### Crystals that contain sodium compared by minimum direct gaps

VASP calculations at the HSE06 level gave the minimum direct gaps of 7 crystals that contain sodium shown in the table. The crystal structures had been relaxed with PBEsol before these calculations. Values of the mean atomic mass follow from the composition and were not obtained from the calculations.

| crystal | structure | mean atomic mass (u) | minimum direct gap (eV) |
|---|---|---|---|
| NaSnP | P6_3mc | 58 | 2.0 |
| NaBiS2 | R-3m | 74 | 2.3 |
| Na3I2Br | P-6m2 | 67 | 4.3 |
| Cs2NaAlCl6 | Fm-3m | 53 | 5.6 |
| Na2ScH4ClO4 | P4/nmm | 16 | 6.3 |
| K2NaInF6 | Fm-3m | 33 | 7.7 |
| NaPF6 | Fm-3m | 21 | 9.6 |

The minimum direct gap is largest for NaPF6 (9.6 eV) and smallest for NaSnP (2.0 eV). For most crystals in the table, a higher mean atomic mass corresponds to a smaller minimum direct gap. The trend is broken by NaBiS2 and NaSnP. With 74 u, NaBiS2 has a higher mean atomic mass than NaSnP with 58 u, but the minimum direct gap of NaBiS2 (2.3 eV) is larger than that of NaSnP (2.0 eV).